The volume per atom, formation energy and density given here for 8 crystals of space group P-6 that contain nitrogen are calculated values (PBEsol, VASP). The mean atomic mass in the table is determined by the composition alone and is not an output of the calculations.

```
crystal      mean atomic mass (u)  volume per atom (Å³)  formation energy (eV/atom)  density (g/cm³)
Ta4NbVN6                       79                 10.90                     -1.3135            12.08
V3Al3N8                        25                 12.41                     -0.9613             3.31
V3B3N8                         21                  9.57                     -0.6928             3.68
V3Ga3N8                        34                 12.84                     -0.5681             4.38
TaWCN                          98                 11.18                     -0.5209            14.52
Ba3Sr3Zn2N6                    64                 20.32                     -0.4272             5.19
V3In3N8                        44                 14.72                     -0.2988             4.91
Hf3Sn3P5N3                     78                 22.75                     -0.2858             5.67
```

With 14.52 g/cm³, the density of TaWCN is the highest in the set. With 3.31 g/cm³, that of V3Al3N8 is the lowest. The mean atomic mass tends to increase with the density: crystals whose density is higher mostly have a higher mean atomic mass. An exception is V3B3N8: its density is higher than that of V3Al3N8 (3.68 g/cm³ against 3.31 g/cm³), yet its mean atomic mass is lower (21 u against 25 u). The lower density of V3Al3N8 relative to V3B3N8 despite its heavier atoms is explained by the volume per atom: 12.41 Å³ for V3Al3N8 and 9.57 Å³ for V3B3N8. Descending the group in the series V3B3N8 3.68 g/cm³, V3Al3N8 3.31 g/cm³, V3Ga3N8 4.38 g/cm³, V3In3N8 4.91 g/cm³ does not change the density in a consistent direction. Synthesizability is not addressed by calculations of this type, and some of these crystals are hypothetical.